### Calculated c-axis lattice thermal conductivity at 300 K, Young's modulus, elastic constant C13 and band gap of crystals that contain magnesium

Listed here are c-axis lattice thermal conductivity at 300 K, Young's modulus, elastic constant C13 and band gap for 10 crystals that contain magnesium. They were obtained from calculations with VASP 6.6.1 at the PBEsol level.

| crystal | structure | c-axis lattice thermal conductivity at 300 K (W/(m K)) | Young's modulus (GPa) | C13 (GPa) | band gap (eV) |
|---|---|---|---|---|---|
| Mg6ZnO7 | I4/mmm | 13 | 284.56 | 101.2 | 2.80 |
| Mg2GaIn3O8 | R-3m | 16 | 165.27 | 94.5 | 1.96 |
| Ca2MgSe3 | P-3m1 | 7 | 86.95 | 35.6 | 2.04 |
| MgGeAs2 | I-42d | 9 | 65.17 | 47.7 | 0.68 |
| Ca2MgTe3 | P-3m1 | 5 | 64.49 | 29.3 | 1.49 |
| SrMg2Bi2 | P-3m1 | 4 | 58.14 | 20.5 | 0.51 |
| MgZnSe2 | P6_3mc | 8 | 53.33 | 36.0 | 1.56 |
| Mg2CdS3 | I-4m2 | 6 | 48.52 | 52.8 | 2.36 |
| MgCd2S3 | P3m1 | 9 | 48.30 | 42.6 | 1.50 |
| KMgBi | P4/nmm | 1 | 33.59 | 12.4 | 0.46 |

Crystals with a higher elastic constant C13 tend to have a higher c-axis lattice thermal conductivity at 300 K as well, though not in every case. Mg2CdS3 and MgZnSe2 do not follow this tendency. Mg2CdS3 has the higher elastic constant C13 (52.8 GPa against 36.0 GPa), but its c-axis lattice thermal conductivity at 300 K (6 W/(m K)) is lower than that of MgZnSe2 (8 W/(m K)).